Calculated values of the maximum gap near the Fermi level and maximum atomic spin moment are reported for 9 point defects in crystals that contain aluminium. GPAW was used throughout, with r2SCAN as the method. The atomic positions and cell parameters had been optimized with PBEsol before these calculations were performed.

| crystal | crystal structure | defect | max. gap near the Fermi level (eV) | max. spin moment of an atom (μB) |
|---|---|---|---|---|
| AlGaO3 | R-3 | 16.7% N | 2.48 | 0.30 |
| Al2Ga2SiO8 | C2/m | Al vacancy, cell of 25 atoms | 3.54 | 0.44 |
| AlF3 | ReO3 type | F interstitial, cell of 33 atoms | 8.07 | 0.61 |
| AlGaIn2O6 | Cm | Zn-doped, cell of 30 atoms | 2.30 | 0.14 |
| GaAlP2 | R3m | P vacancy (next to 1 Al and 3 Ga), cell of 27 atoms | 1.30 | 0.09 |
| Al2AsP | R3m | As vacancy, cell of 27 atoms | 1.29 | 0.15 |
| Al2GaAs2P | P3m1 | Ga vacancy, cell of 23 atoms | 1.28 | 0.22 |
| Al2GaIn2P5 | Cm | In vacancy (site 2 of 2), cell of 29 atoms | 0.48 | 0.14 |
| GaAlN2 | P3m1 | Ga vacancy, cell of 35 atoms | 2.22 | 0.25 |

Of all entries, the F interstitial in AlF3 shows the largest maximum gap near the Fermi level (8.07 eV) and the In vacancy in Al2GaIn2P5 the smallest (0.48 eV). On the whole, crystals with a larger maximum gap near the Fermi level are found to have a larger maximum atomic spin moment. An exception is found for Zn-doped AlGaIn2O6 and the Ga vacancy in Al2GaAs2P. The maximum gap near the Fermi level of Zn-doped AlGaIn2O6 is larger (2.30 eV against 1.28 eV), yet its maximum atomic spin moment is smaller (0.14 μB against 0.22 μB).